Table of maximum gap near the Fermi level, distance to the site's neighbours and change in volume per atom for point defects in crystals that contain phosphorus

All values in the table were calculated with PBE+D3 using GPAW 26.7.0. They cover the maximum gap near the Fermi level, distance to the site's neighbours and change in volume per atom of 6 point defects in crystals that contain phosphorus.

```
crystal  crystal structure                                             defect  max. gap near the Fermi level (eV)  mean distance to neighbours (Å)  change in volume (%)
Ga2AsP                 R3m                                             25% Te                                 0.5                             2.70                   4.2
GaP            zinc blende                         Pb-doped, cell of 32 atoms                                 0.8                             2.66                   2.8
Al2AsP                  Cm  25% Te, −3.6% biaxial strain in the (11-20) plane                                 0.3                             2.64                   2.6
GaAlP2                P3m1                                           16.7% Se                                 0.8                             2.54                   4.1
AlP            zinc blende                          S-doped, cell of 32 atoms                                 1.5                             2.44                  -0.6
Ga4AsP3               R-3m                         Si-doped, cell of 32 atoms                                 0.3                             2.39                  -0.4
```

Of all entries, the distance to the site's neighbours is largest for Ga2AsP with 25% Te, at 2.70 Å, and smallest for Si-doped Ga4AsP3, at 2.39 Å. Crystals with a larger distance to the site's neighbours tend to have a larger change in volume per atom as well. Pb-doped GaP and GaAlP2 with 16.7% Se do not follow this: Pb-doped GaP has the larger distance to the site's neighbours (2.66 Å against 2.54 Å), but its change in volume per atom is smaller (2.8 % against 4.1 %).